# Density of states near the Fermi level and work function of films that contain molybdenum

We take 18 films that contain molybdenum and compare their density of states near the Fermi level and work function, calculated with LDA using VASP 6.6.1. We used structures already relaxed with r2SCAN and did not relax them again.

```
crystal           crystal structure    film  DOS within 0.2 eV of the Fermi level (states/eV per atom)  work function (eV)
Ag2Mo3(100)                    C2/m   6.8 Å                                                      1.168               4.672
Zr3Ru2MoSi3(010)               Amm2  17.7 Å                                                      0.546               4.182
NiMo2(101)                   I4/mcm   9.2 Å                                                      1.238               4.855
TiMoN2(10-10)                 P-3m1   9.8 Å                                                      0.444               4.544
Ti2MoSi6(001)                  C222  19.4 Å                                                      0.529               3.953
MoP2(010)                    Cmc2_1  22.3 Å                                                      0.232               4.989
MoAsP(010)                   Cmc2_1  22.9 Å                                                      0.277               4.971
ZrIr2MoSi2(100)              Pmn2_1   7.6 Å                                                      0.745               4.814
Ni4Mo(100)                     I4/m  11.3 Å                                                      0.966               5.072
W2MoSi6(100)                   C2/m  15.6 Å                                                      0.332               4.629
MoAs2(110)                     C2/m  12.1 Å                                                      0.601               4.951
TiMo2S4(010)                   C2/m   6.3 Å                                                      0.840               4.979
VMoN2(10-10)                  P-3m1   4.8 Å                                                      0.592               4.940
TiMoC2(11-20)                  R-3m   6.1 Å                                                      0.532               4.436
Ti3Al2Mo(10-10)               P-3m1  15.4 Å                                                      0.712               4.122
MoSiGe(010)                    Fdd2  11.0 Å                                                      0.671               4.598
HfNb2MoC4(010)                 C2/m   7.9 Å                                                      0.531               4.103
Ta2W2Mo3(110)                  C2/m  13.1 Å                                                      0.707               4.731
```

NiMo2(101) has the highest density of states near the Fermi level in the table, 1.238 states/eV per atom, while MoP2(010) has the lowest, 0.232 states/eV per atom. Sorting by density of states near the Fermi level does not put the work function in any recognisable order.